**Table of shear modulus and density for crystals of space group Imm2 that contain nitrogen**

The values below were calculated, not measured. They cover shear modulus and density for 10 crystals of space group Imm2 that contain nitrogen and were obtained with PET-OMat-S in UPET.

```
crystal     shear modulus (GPa)  density (g/cm³)
B5As2N3                  163.77             4.67
AlGa2N3                  112.92             5.07
AlIn2As2N                 13.35             5.31
Al2GaIn2N5                85.97             5.48
GaIn2As2N                 30.99             5.73
V4Mn4N                    90.69             7.12
TiNb3N2                   62.57             7.17
Bi3N5                     27.37             9.30
ZrHf4C2N3                161.58            11.94
TiTa5C3N3                151.98            12.11
```

In density, the table spanned 4.67 g/cm³ (B5As2N3) to 12.11 g/cm³ (TiTa5C3N3). No clear relation between density and shear modulus was found in this table. Averaged over the 3 crystals that contain arsenic, the density was 5.24 g/cm³. For the rest it was 8.31 g/cm³.